**Calculated density of states near the Fermi level and Fermi velocity of crystals that contain silver**

Below are calculated density of states near the Fermi level and Fermi velocity for 17 crystals that contain silver. Method: LDA, program: Elk 10.4.9. The structures used here were not relaxed with the same method. They had been relaxed with PBEsol first. The mean atomic mass is not a calculated result. It follows directly from the formula.

| crystal | structure | DOS within 0.2 eV of the Fermi level (states/eV per atom) | mean Fermi velocity (×10⁵ m/s) | mean atomic mass (u) |
|---|---|---|---|---|
| AlAg3 | Fm-3m | 0.265 | 13.4 | 87.65 |
| MgAlAg2 | Heusler | 0.213 | 12.9 | 66.76 |
| LiAlAg2 | Heusler | 0.269 | 12.2 | 62.42 |
| InAg | R-3m | 0.331 | 12.2 | 111.34 |
| LiAg2Sn | Heusler | 0.232 | 11.9 | 85.35 |
| Ag3As | Cu3Au type | 0.303 | 9.6 | 99.63 |
| Ag2Pt | CdI2 type | 0.349 | 9.0 | 136.94 |
| ZrZnAg2 | Heusler | 0.362 | 5.8 | 93.09 |
| LiYAg2 | P4/mmm | 0.650 | 5.5 | 77.90 |
| YAg | CsCl type | 0.656 | 5.4 | 98.39 |
| LiLaAg2 | P4/mmm | 0.638 | 5.3 | 90.40 |
| ZrAg | P4/nmm | 0.562 | 5.0 | 99.55 |
| AgMo | P4/nmm | 0.754 | 4.1 | 101.91 |
| AgRu | R-3m | 1.285 | 3.8 | 104.47 |
| AgRu | P4/mmm | 1.386 | 3.7 | 104.47 |
| InAgS2 | R-3m | 0.220 | 3.6 | 71.70 |
| AgPd2Ru | Heusler | 1.214 | 2.3 | 105.44 |

In this set, AlAg3 has the highest Fermi velocity: 13.4 ×10⁵ m/s. AgPd2Ru lies at the other end, with 2.3 ×10⁵ m/s. A rough rule holds in this set. A higher Fermi velocity tends to come with a lower density of states near the Fermi level. Treat it as a tendency only. The trend does not hold for every pair. Compare ZrZnAg2 with InAgS2. The Fermi velocity of ZrZnAg2 is 5.8 ×10⁵ m/s, that of InAgS2 is 3.6 ×10⁵ m/s. But the density of states near the Fermi level of ZrZnAg2 is higher, at 0.362 states/eV per atom against 0.220 states/eV per atom. Split the table in two. The 3 crystals that contain aluminium have a mean Fermi velocity of 12.8 ×10⁵ m/s. The others have a mean of 6.2 ×10⁵ m/s.